**Crystals that contain sulfur compared by formation energy and density**

The table below lists the formation energy and density of 16 crystals that contain sulfur, all calculated with r2SCAN in the unnamed code.

```
crystal,structure,formation energy (eV/atom),density (g/cm³)
ZnHgS2,P4/mmm,-0.30,7.272
TaAu3Te2S2,Cmm2,-0.35,7.984
CuGeAsS,R3m,-0.28,5.035
Y4Sb2S3,P-43m,-1.28,3.770
Cd6TeSe2S3,Cm,-0.74,5.215
Ta2S5,Cmmm,-0.78,5.041
NaBiS2,R-3m,-0.90,5.144
Hg2SeS,I-42d,-0.24,7.666
SrNiS3,P6_3/mmc,-1.03,3.966
NiCuSeS,P3m1,-0.22,5.689
ZnCdSeS,R3m,-0.80,5.002
Hg4Te3S,P-43m,-0.18,7.656
BaNiS3,P6_3/mmc,-1.14,4.471
PbSeS,Ima2,-0.41,6.891
Sc2TeS2,Immm,-1.96,3.715
Cd2HgS3,Cmc2_1,-0.63,5.636
```

Hg4Te3S has the highest formation energy in the table (-0.18 eV/atom), and Sc2TeS2 has the lowest formation energy (-1.96 eV/atom). Crystals with a higher density mostly have a higher formation energy as well, though not in every case. One exception is TaAu3Te2S2 compared with NiCuSeS: the density of TaAu3Te2S2 is higher (7.984 g/cm³ against 5.689 g/cm³), but its formation energy is lower, at -0.35 eV/atom against -0.22 eV/atom. Likewise for Cd2HgS3 and CuGeAsS, the density is higher for Cd2HgS3 (5.636 g/cm³, compared with 5.035 g/cm³ for CuGeAsS), and still the formation energy of Cd2HgS3 is lower (-0.63 eV/atom, compared with -0.28 eV/atom). Taking the 4 crystals that contain mercury as one group, their mean formation energy is -0.34 eV/atom, while the other crystals average -0.82 eV/atom. Whether each of these crystals can actually be made isn't something these calculations reveal, and some of them exist only on paper.